**Calculated volume per atom, density, transverse speed of sound and formation energy of crystals that contain platinum**

The table below lists the volume per atom, density, transverse speed of sound and formation energy of 8 crystals that contain platinum, all calculated with r2SCAN in the unnamed code.

| crystal | structure | volume per atom (Å³) | density (g/cm³) | transverse speed of sound (km/s) | formation energy (eV/atom) |
|---|---|---|---|---|---|
| PtSn2 | fluorite | 22.7 | 10.54 | 1.62 | -0.44 |
| Ag3Pt | Cu3Au type | 16.6 | 12.96 | 1.68 | -0.02 |
| PdPt3Te5Se3 | R3 | 22.8 | 9.52 | 1.70 | -0.25 |
| PdPt3Te3Se5 | R3 | 21.6 | 9.40 | 1.72 | -0.25 |
| PdPt3Se8 | R-3 | 19.8 | 9.26 | 1.79 | -0.22 |
| AlCu2Pt | P-3m1 | 13.4 | 10.81 | 2.51 | -0.17 |
| Ta8Ni3Pt | P422 | 16.0 | 15.74 | 2.56 | -0.31 |
| CuPtIrRu | P4mm | 13.7 | 16.74 | 2.90 | -0.04 |

Of all the crystals here, CuPtIrRu has the highest transverse speed of sound (2.90 km/s) and PtSn2 the lowest (1.62 km/s). There is a clear tendency here for a higher transverse speed of sound to come with a smaller volume per atom. PdPt3Te3Se5 and Ag3Pt go against this trend. PdPt3Te3Se5 has the higher transverse speed of sound (1.72 km/s against 1.68 km/s), yet its volume per atom is larger, at 21.6 Å³ against 16.6 Å³. Among the 3 crystals that contain selenium, the mean transverse speed of sound is 1.74 km/s. The remaining crystals average 2.25 km/s.